None of the numbers in this table were measured. They are the work function, density of states near the Fermi level and maximum atomic spin moment of 7 films with (11-20) faces, computed with RPBE in GPAW. The crystal structures used here had been relaxed beforehand with a different method, PBEsol.

| crystal | crystal structure | film | work function (eV) | DOS within 0.2 eV of the Fermi level (states/eV per atom) | max. spin moment of an atom (μB) |
|---|---|---|---|---|---|
| Ta3V2N5(11-20) | – | 7 Å, V at the surface | 3.85 | 0.30 | 1.3 |
| CoAg(11-20) | – | 8 Å, Ag at the surface | 4.00 | 1.00 | 1.8 |
| CoW(11-20) | WC type | 8.1 Å | 4.03 | 1.11 | 0.9 |
| Co3CuAg2(11-20) | – | 8 Å, Cu at the surface | 4.12 | 0.95 | 1.8 |
| AlCo3Ag2(11-20) | – | 8 Å, Al at the surface | 4.15 | 0.72 | 1.8 |
| CrFeTe2(11-20) | P-3m1 | 6.0 Å | 4.22 | 0.88 | 3.0 |
| Co3Ag2Pd(11-20) | – | 8 Å, Pd at the surface | 4.35 | 1.06 | 1.9 |

Crystals with a larger maximum atomic spin moment tend to have a larger work function as well. Compare Ta3V2N5(11-20) and CoW(11-20): the maximum atomic spin moment is larger for Ta3V2N5(11-20) (1.3 μB, against 0.9 μB), while the work function is smaller (3.85 eV, against 4.03 eV). The work function ranges from 3.85 eV for Ta3V2N5(11-20) up to 4.35 eV for Co3Ag2Pd(11-20).